Calculations with PBEsol in the unnamed code give the outward shift of the neighbours and maximum shift of a host atom for the 11 point defects in crystals that contain arsenic in the table below.

| crystal | crystal structure | defect | mean outward shift of neighbours (Å) | max. shift of a host atom (Å) |
|---|---|---|---|---|
| In5Sb2AsP2 | Cm | Sb vacancy (site 1 of 2), cell of 29 atoms | -0.5 | 0.691 |
| Al3Ga3SbAs5 | P3m1 | Ga vacancy (next to 3 As and 1 Sb), cell of 47 atoms | -0.3 | 0.626 |
| GaInAsP | Pmm2 | Ga vacancy (site 2 of 3), cell of 23 atoms | -0.2 | 0.241 |
| Al2InAs3 | P3m1 | As vacancy (next to 3 Al and 1 In), cell of 53 atoms | -0.2 | 0.962 |
| BaHfAs2 | R-3m | Hf-on-Ba antisite, cell of 28 atoms | -0.2 | 0.190 |
| TaNbAsP | Imm2 | Ta vacancy, cell of 35 atoms | 0.0 | 0.118 |
| Ca4In4SbAs3 | R3m | Ca vacancy (site 2 of 2), cell of 23 atoms | 0.0 | 0.194 |
| In4BSb3As2 | R3m | In-on-As antisite (site 2 of 2), cell of 30 atoms | 0.1 | 0.086 |
| Al4Ga4As5P3 | Pm | Al-on-As antisite (site 1 of 5), cell of 32 atoms | 0.1 | 0.159 |
| Ga2AsP | P-4m2 | As-on-Ga antisite, cell of 32 atoms | 0.1 | 0.194 |
| Al3Ga2InAs2P4 | P1 | In-on-Al antisite (site 3 of 3), cell of 36 atoms | 0.1 | 0.141 |

The maximum shift of a host atom and the outward shift of the neighbours tend to move in opposite directions: crystals with a larger maximum shift of a host atom usually have a smaller outward shift of the neighbours. The As-on-Ga antisite in Ga2AsP and the Ta vacancy in TaNbAsP go against the tendency. Although the maximum shift of a host atom of the As-on-Ga antisite in Ga2AsP is larger (0.194 Å versus 0.118 Å), its outward shift of the neighbours is larger than that of the Ta vacancy in TaNbAsP (0.1 Å versus 0.0 Å). The maximum shift of a host atom ranges from 0.086 Å for the In-on-As antisite in In4BSb3As2 up to 0.962 Å for the As vacancy in Al2InAs3.